This table lists the gap between filled and empty levels, maximum atomic spin moment and defect formation energy of 6 arsenic vacancies in crystals that contain phosphorus. All values were calculated with r2SCAN in GPAW.

\begin{tabular}{lrrrrr}
\hline
crystal & crystal structure & defect & gap between filled and empty levels (eV) & max. spin moment of an atom (μB) & defect formation energy (eV) \\
\hline
Al3BAs2P2 & P3m1 & As vacancy (next to 1 Al and 3 B), cell of 31 atoms & 0.5 & 0.2 & 2.198 \\
Al5InAs5P & Cm & As vacancy (site 5 of 5), cell of 35 atoms & 0.3 & 0.1 & 3.800 \\
Al7As6P & R3m & As vacancy (site 6 of 6), cell of 41 atoms & 0.0 & 0.1 & 4.508 \\
Al2AsP & P-4m2 & As vacancy, cell of 31 atoms & 0.2 & 0.0 & 4.295 \\
B2AsP & P-4m2 & As vacancy, cell of 31 atoms & 0.0 & 0.0 & 5.444 \\
In2AsP & P-4m2 & As vacancy, cell of 31 atoms & 0.0 & 0.0 & 2.915 \\
\hline
\end{tabular}

In most cases a larger gap between filled and empty levels goes with a larger maximum atomic spin moment. The As vacancy in Al2AsP and the As vacancy in Al7As6P break the pattern. The As vacancy in Al2AsP has the larger gap between filled and empty levels, at 0.2 eV against 0.0 eV. Its maximum atomic spin moment, 0.0 μB, is smaller than the 0.1 μB of the As vacancy in Al7As6P. The defects are neutral. Their energies are for atoms exchanged with the pure elements.